## Outward shift of the neighbours, defect formation energy and maximum shift of a host atom in a set of point defects in crystals that contain lithium

Listed here are 12 point defects in crystals that contain lithium together with their outward shift of the neighbours, defect formation energy and maximum shift of a host atom. The values come from SevenNet-0 calculations run in SevenNet 0.13.0.

```json
[
  {"crystal": "LiGaS2", "crystal structure": "Pna2_1", "defect": "Li-on-S antisite (site 1 of 2), cell of 32 atoms", "mean outward shift of neighbours (Å)": 0.328, "defect formation energy (eV)": 1.297, "max. shift of a host atom (Å)": 2.232},
  {"crystal": "Li2S", "crystal structure": "antifluorite", "defect": "S vacancy, cell of 47 atoms", "mean outward shift of neighbours (Å)": 0.289, "defect formation energy (eV)": 3.715, "max. shift of a host atom (Å)": 0.289},
  {"crystal": "Li8SeS3", "crystal structure": "Pm-3m", "defect": "Li-on-Se antisite, cell of 48 atoms", "mean outward shift of neighbours (Å)": 0.263, "defect formation energy (eV)": 4.633, "max. shift of a host atom (Å)": 0.263},
  {"crystal": "LiTa2AgO6", "crystal structure": "R3", "defect": "Ta vacancy (site 2 of 2), cell of 39 atoms", "mean outward shift of neighbours (Å)": 0.206, "defect formation energy (eV)": 12.501, "max. shift of a host atom (Å)": 1.345},
  {"crystal": "LiBr", "crystal structure": "rock salt", "defect": "Br-on-Li antisite, cell of 54 atoms", "mean outward shift of neighbours (Å)": 0.205, "defect formation energy (eV)": 7.067, "max. shift of a host atom (Å)": 0.366},
  {"crystal": "CaLi4MgSi2", "crystal structure": "R3m", "defect": "Ca-on-Li antisite (next to 3 Li and 3 Si), cell of 32 atoms", "mean outward shift of neighbours (Å)": 0.195, "defect formation energy (eV)": 0.084, "max. shift of a host atom (Å)": 0.282},
  {"crystal": "Na4LiF5", "crystal structure": "R-3m", "defect": "F vacancy (site 2 of 3), cell of 29 atoms", "mean outward shift of neighbours (Å)": 0.129, "defect formation energy (eV)": 5.384, "max. shift of a host atom (Å)": 0.140},
  {"crystal": "Li2IrReO6", "crystal structure": "R-3", "defect": "Li vacancy, cell of 39 atoms", "mean outward shift of neighbours (Å)": 0.098, "defect formation energy (eV)": 2.709, "max. shift of a host atom (Å)": 0.100},
  {"crystal": "LiF", "crystal structure": "I4/mmm", "defect": "Li vacancy, −1.6% biaxial strain in the (001) plane, cell of 31 atoms", "mean outward shift of neighbours (Å)": 0.092, "defect formation energy (eV)": -0.152, "max. shift of a host atom (Å)": 0.145},
  {"crystal": "LiTaO3", "crystal structure": "R3c", "defect": "Li-on-Ta antisite, cell of 40 atoms", "mean outward shift of neighbours (Å)": 0.082, "defect formation energy (eV)": 12.208, "max. shift of a host atom (Å)": 0.275},
  {"crystal": "Li3Ga2Ag3", "crystal structure": "P-6m2", "defect": "Ga vacancy (site 2 of 2), cell of 23 atoms", "mean outward shift of neighbours (Å)": 0.014, "defect formation energy (eV)": 0.949, "max. shift of a host atom (Å)": 0.086},
  {"crystal": "Li3Sb", "crystal structure": "Fm-3m", "defect": "Li vacancy (next to 8 Li), cell of 31 atoms", "mean outward shift of neighbours (Å)": -0.128, "defect formation energy (eV)": 0.589, "max. shift of a host atom (Å)": 0.128}
]
```

The outward shift of the neighbours ranges from -0.128 Å for the Li vacancy in Li3Sb to 0.328 Å for the Li-on-S antisite in LiGaS2. On the whole, the maximum shift of a host atom and the outward shift of the neighbours rise together: a larger maximum shift of a host atom mostly goes with a larger outward shift of the neighbours. The trend does not hold for the Li-on-Ta antisite in LiTaO3 and the F vacancy in Na4LiF5. Although the Li-on-Ta antisite in LiTaO3 has a larger maximum shift of a host atom (0.275 Å versus 0.140 Å), its outward shift of the neighbours is smaller, at 0.082 Å compared with 0.129 Å. The defects here carry no charge, and the energies assume exchange of atoms with the pure elements.